# Calculated ionisation energy, minimum direct gap and electron affinity of films that contain gallium

For 12 films that contain gallium, the table gives the ionisation energy, minimum direct gap and electron affinity as obtained from revPBE calculations carried out with SIESTA. The geometries entering these calculations come from an earlier relaxation with PBE.

```json
[
  {"crystal": "BaCaGa4P4(11-20)", "crystal structure": "P-3m1", "film": "3.9 Å", "ionisation energy (eV)": 2.9, "minimum direct gap (eV)": 0.855, "electron affinity (eV)": 2.1},
  {"crystal": "Ga2SbAs(11-20)", "crystal structure": "R3m", "film": "8.5 Å", "ionisation energy (eV)": 4.6, "minimum direct gap (eV)": 1.014, "electron affinity (eV)": 3.6},
  {"crystal": "Al3GaPN3(11-20)", "crystal structure": "P3m1", "film": "8.3 Å", "ionisation energy (eV)": 4.4, "minimum direct gap (eV)": 0.752, "electron affinity (eV)": 3.6},
  {"crystal": "Ga2O3(0001)", "crystal structure": "R-3c", "film": "4.5 Å", "ionisation energy (eV)": 6.0, "minimum direct gap (eV)": 2.397, "electron affinity (eV)": 3.7},
  {"crystal": "AlGaIn2Sb4(11-20)", "crystal structure": "R3m", "film": "11.4 Å", "ionisation energy (eV)": 4.4, "minimum direct gap (eV)": 0.691, "electron affinity (eV)": 3.7},
  {"crystal": "Ga5Sb4As(100)", "crystal structure": "I-4m2", "film": "4.3 Å", "ionisation energy (eV)": 4.6, "minimum direct gap (eV)": 0.854, "electron affinity (eV)": 3.8},
  {"crystal": "GaN(10-10)", "crystal structure": "wurtzite", "film": "11.2 Å", "ionisation energy (eV)": 5.4, "minimum direct gap (eV)": 1.652, "electron affinity (eV)": 3.8},
  {"crystal": "Ga3AsP2(010)", "crystal structure": "Imm2", "film": "17.8 Å", "ionisation energy (eV)": 5.0, "minimum direct gap (eV)": 1.462, "electron affinity (eV)": 3.9},
  {"crystal": "Al2Ga3P5(11-20)", "crystal structure": "R3m", "film": "7.8 Å", "ionisation energy (eV)": 5.3, "minimum direct gap (eV)": 1.681, "electron affinity (eV)": 3.9},
  {"crystal": "AlGaO3(100)", "crystal structure": "C2/m", "film": "15.7 Å", "ionisation energy (eV)": 6.8, "minimum direct gap (eV)": 2.675, "electron affinity (eV)": 4.2},
  {"crystal": "Ga3Sb2As(11-20)", "crystal structure": "P3m1", "film": "6.4 Å", "ionisation energy (eV)": 4.6, "minimum direct gap (eV)": 0.591, "electron affinity (eV)": 4.3},
  {"crystal": "AlGa2Sb2As(11-20)", "crystal structure": "P3m1", "film": "6.5 Å", "ionisation energy (eV)": 4.7, "minimum direct gap (eV)": 0.466, "electron affinity (eV)": 4.4}
]
```

The minimum direct gap and the ionisation energy go roughly hand in hand: a larger minimum direct gap usually comes with a higher ionisation energy. BaCaGa4P4(11-20) and AlGa2Sb2As(11-20) go against this trend. BaCaGa4P4(11-20) has the larger minimum direct gap of the two (0.855 eV against 0.466 eV), yet its ionisation energy, 2.9 eV, is lower than that of AlGa2Sb2As(11-20), 4.7 eV. BaCaGa4P4(11-20) and Ga5Sb4As(100) have nearly the same minimum direct gap (0.855 eV and 0.854 eV), but clearly different values of ionisation energy, 2.9 eV and 4.6 eV.